# Crystals of space group Pm-3m: elastic constant C12, elastic constant C11 and mean nearest-neighbour distance

This table contains elastic constant C12, elastic constant C11 and mean nearest-neighbour distance of 10 crystals of space group Pm-3m. The values come from r2SCAN calculations run in VASP. The mean atomic mass follows directly from the composition and is not a calculation result.

| crystal | C12 (GPa) | mean atomic mass (u) | C11 (GPa) | mean nearest-neighbour distance (Å) |
|---|---|---|---|---|
| WO | 201 | 99.9 | 571.83 | 2.06 |
| Nb4CN3 | 156 | 53.2 | 656.06 | 2.21 |
| HfAg3C | 135 | 102.8 | 138.35 | 2.34 |
| Hf3InN4 | 121 | 88.3 | 482.54 | 2.28 |
| Ca3SiN | 37 | 32.5 | 111.76 | 2.60 |
| Sc3InB | 37 | 52.1 | 174.21 | 2.54 |
| Y3ScP4 | 32 | 54.4 | 210.09 | 2.80 |
| Sr3PbO | 23 | 97.2 | 93.34 | 2.80 |
| In | 16 | 114.8 | 86.02 | 3.04 |
| Bi | 11 | 209.0 | 130.39 | 3.25 |

The data show a tendency for elastic constant C11 to decrease as mean nearest-neighbour distance increases: entries with a larger mean nearest-neighbour distance mostly have a lower elastic constant C11. Y3ScP4 and HfAg3C do not follow this tendency. Y3ScP4 has the larger mean nearest-neighbour distance (2.80 Å against 2.34 Å), but its elastic constant C11 is higher (210.09 GPa against 138.35 GPa). The 3 crystals that contain nitrogen have a mean elastic constant C11 of 416.79 GPa. For the others the mean is 200.60 GPa. The highest elastic constant C11 in the table belongs to Nb4CN3 (656.06 GPa), the lowest to In (86.02 GPa).